The density of states near the Fermi level and work function shown here for 7 films that contain palladium are calculated values. VASP was used, with PBE as the method. The calculations were done on structures that had previously been relaxed with PBEsol.

```
crystal,crystal structure,film,DOS within 0.2 eV of the Fermi level (states/eV per atom),work function (eV)
Hf2Pd(110),I4/mmm,11.5 Å,0.781,3.87
AgAu3Pd(100),–,"8 Å, Ag at the surface",0.371,4.49
NiPd(11-20),R-3m,6.6 Å,1.563,4.52
NiPdSiGe(100),Pmn2_1,6.8 Å,0.435,4.54
GaPd2Sb(100),Pmn2_1,7.4 Å,0.445,4.54
CoPdSiGe(001),P2_1,9.4 Å,0.606,4.56
Fe2CoPd(110),P4/mmm,5.7 Å,0.688,4.74
```

When the work function and the density of states near the Fermi level are compared across the table, no consistent relation is found. For NiPd(11-20), a density of states near the Fermi level of 1.563 states/eV per atom is calculated, which is the highest in the table. The lowest density of states near the Fermi level is that of AgAu3Pd(100), 0.371 states/eV per atom.